In the table that follows, 13 crystals of four elements are listed together with their maximum zone-centre phonon frequency without LO shift, elastic constant C12, shear modulus and transverse speed of sound. These values were not measured but calculated, with PBEsol in the unnamed plane-wave code.

| crystal | max. phonon at Γ, no LO shift (cm⁻¹) | C12 (GPa) | shear modulus (GPa) | transverse speed of sound (km/s) |
|---|---|---|---|---|
| MnAlFePt (F-43m) | 321 | 183.2 | 85.32 | 2.80 |
| ZrHfGe2O8 (I-4) | 768 | 175.7 | 93.65 | 3.59 |
| B3AsPN (P3m1) | 955 | 155.8 | 108.51 | 5.16 |
| ZrTiCo2P2 (P-4m2) | 391 | 123.3 | 98.99 | 3.97 |
| Hf2TiTaN4 (I-4m2) | 577 | 118.4 | 170.86 | 3.70 |
| Y2Sc5AlN8 (P4/mmm) | 640 | 95.9 | 144.87 | 5.50 |
| TiTaAlRu (P4mm) | 290 | 92.8 | 65.44 | 2.63 |
| ZrAlWC (P6_3mc) | 660 | 85.5 | 116.54 | 3.62 |
| Zn3HgSeS3 (R3m) | 301 | 54.0 | 26.62 | 2.19 |
| CaInAsO (P6_3mc) | 544 | 45.6 | 30.15 | 2.48 |
| Al2InSbP2 (P3m1) | 419 | 43.2 | 33.68 | 2.92 |
| Ga4BSb2As3 (R3m) | 538 | 43.0 | 40.74 | 2.72 |
| Zn5CdTe3Se3 (P3m1) | 229 | 40.9 | 20.65 | 1.91 |

In most cases, a crystal with a higher maximum zone-centre phonon frequency without LO shift than another also had a higher transverse speed of sound. This did not hold for ZrHfGe2O8 and ZrTiCo2P2. The maximum zone-centre phonon frequency without LO shift of ZrHfGe2O8 was higher (768 cm⁻¹ against 391 cm⁻¹), while its transverse speed of sound was lower (3.59 km/s against 3.97 km/s). The highest maximum zone-centre phonon frequency without LO shift in the table was that of B3AsPN, 955 cm⁻¹, and the lowest was that of Zn5CdTe3Se3, 229 cm⁻¹. Not all of these crystals were necessarily possible to make. The calculations did not decide this, and some existed only on paper.